## On the gap between filled and empty levels and defect formation energy of point defects in crystals that contain gallium

The following table gives the gap between filled and empty levels and defect formation energy of 10 point defects in crystals that contain gallium. Every value in it was calculated with PBEsol in VASP.

```
crystal     crystal structure                                               defect  gap between filled and empty levels (eV)  defect formation energy (eV)
Al2GaIn3N6               P3m1    Ga-on-Al antisite (site 2 of 2), cell of 36 atoms                                      0.55                           1.6
Al2GaN3                 P-3m1  N vacancy (next to 3 Al and 3 Ga), cell of 23 atoms                                      0.00                           4.2
GaIn5N6                  P3m1            N vacancy (site 6 of 6), cell of 35 atoms                                      0.00                           1.8
Ga3InAs4                 Amm2                         In vacancy, cell of 31 atoms                                      0.00                           2.8
Al2GaInN4                  Pm    Ga-on-Al antisite (site 1 of 2), cell of 32 atoms                                      1.75                           1.8
GaInAsP                  Pmm2           P vacancy (next to 4 Ga), cell of 23 atoms                                      0.00                           2.7
GaAlN2                   P3m1    Ga-on-Al antisite (site 1 of 2), cell of 32 atoms                                      2.66                           1.8
AlGaIn2N4                 I-4    Al-on-In antisite (site 1 of 2), cell of 32 atoms                                      1.07                          −2.5
AlGa2N3                Cmc2_1    Al-on-Ga antisite (site 2 of 2), cell of 24 atoms                                      2.71                          −1.8
GaAgO2                   R-3m                         Ga vacancy, cell of 27 atoms                                      0.00                           7.7
```

The 6 crystals that contain aluminium have a mean gap between filled and empty levels of 1.46 eV, the others one of 0.00 eV. Where the defect formation energy is higher, the gap between filled and empty levels is mostly smaller. Compare the Ga-on-Al antisite in Al2GaInN4 and the Ga-on-Al antisite in Al2GaIn3N6. The defect formation energy is 1.8 eV for the Ga-on-Al antisite in Al2GaInN4 and 1.6 eV for the Ga-on-Al antisite in Al2GaIn3N6, the gap between filled and empty levels 1.75 eV and 0.55 eV. Here the crystal with the higher defect formation energy has the larger gap between filled and empty levels, contrary to the trend.

The defects are neutral, and their energies are for atoms exchanged with the pure elements.